# Vanadium-doped crystals, calculated maximum atomic spin moment and change in volume per atom

This table holds calculated maximum atomic spin moment and change in volume per atom for 12 vanadium-doped crystals. The method is r2SCAN+D3(BJ)-ATM, and the program is the unnamed code.

| crystal | crystal structure | defect | max. spin moment of an atom (μB) | change in volume (%) |
|---|---|---|---|---|
| ZrHf3Se3S5 | Cm | V-doped, cell of 24 atoms | 1.27 | −2.123 |
| In | I4/mmm | V-doped, cell of 32 atoms | 3.13 | −2.118 |
| Ba2SnO4 | I4/mmm | V-doped, cell of 35 atoms | 0.85 | −1.615 |
| Sr2ZnMoO6 | I4/m | V-doped, cell of 40 atoms | 0.09 | −1.526 |
| TiS2 | CdI2 type | V-doped, cell of 27 atoms | 0.98 | −0.903 |
| CaMoO4 | I4_1/a | V-doped, cell of 48 atoms | 0.20 | −0.285 |
| HfO2 | P4_2/nmc | V-doped, cell of 48 atoms | 0.82 | 0.186 |
| GaN | wurtzite | V-doped, cell of 48 atoms | 1.58 | 0.348 |
| ZnS | P6_3mc | V-doped, cell of 48 atoms | 2.38 | 0.407 |
| GeSnO4 | Cmmm | V-doped, cell of 24 atoms | 0.80 | 0.613 |
| K3NaSe2O8 | P-3m1 | V-doped, cell of 42 atoms | 0.39 | 0.721 |
| GaCuSe2 | I-42d | V-doped, cell of 40 atoms | 2.78 | 1.310 |

- No clear link between change in volume per atom and maximum atomic spin moment appears here.
- The largest maximum atomic spin moment belongs to V-doped In (3.13 μB), the smallest to V-doped Sr2ZnMoO6 (0.09 μB).
- For the 6 crystals that contain oxygen, the mean maximum atomic spin moment comes to 0.53 μB. The remaining crystals give 2.02 μB.